Table of maximum shift of a host atom and outward shift of the neighbours for antimony vacancies in crystals that contain antimony

What follows is a table of maximum shift of a host atom and outward shift of the neighbours for 6 antimony vacancies in crystals that contain antimony, computed with CP2K 2026.2 at the PBEsol level.

\begin{tabular}{lrrrr}
\hline
crystal & crystal structure & defect & max. shift of a host atom (Å) & mean outward shift of neighbours (Å) \\
\hline
BSbO4 & I-4 & Sb vacancy, cell of 23 atoms & 0.647 & 0.40 \\
InSb & zinc blende & Sb vacancy, cell of 31 atoms & 0.430 & -0.43 \\
Ge2Sb2Te5 & Cm & Sb vacancy (site 2 of 2), cell of 35 atoms & 0.862 & -0.15 \\
In2SbP & P3m1 & Sb vacancy (site 2 of 2), cell of 31 atoms & 0.675 & -0.36 \\
LiMgSb & half-Heusler & Sb vacancy, cell of 23 atoms & 0.110 & -0.07 \\
Al2SbAs & P3m1 & Sb vacancy, cell of 35 atoms & 0.851 & -0.20 \\
\hline
\end{tabular}

The maximum shifts of a host atom do not follow the outward shifts of the neighbours in any clear way across this set. Of all entries, the Sb vacancy in BSbO4 has the largest outward shift of the neighbours, at 0.40 Å, while the Sb vacancy in InSb has the smallest outward shift of the neighbours, at -0.43 Å.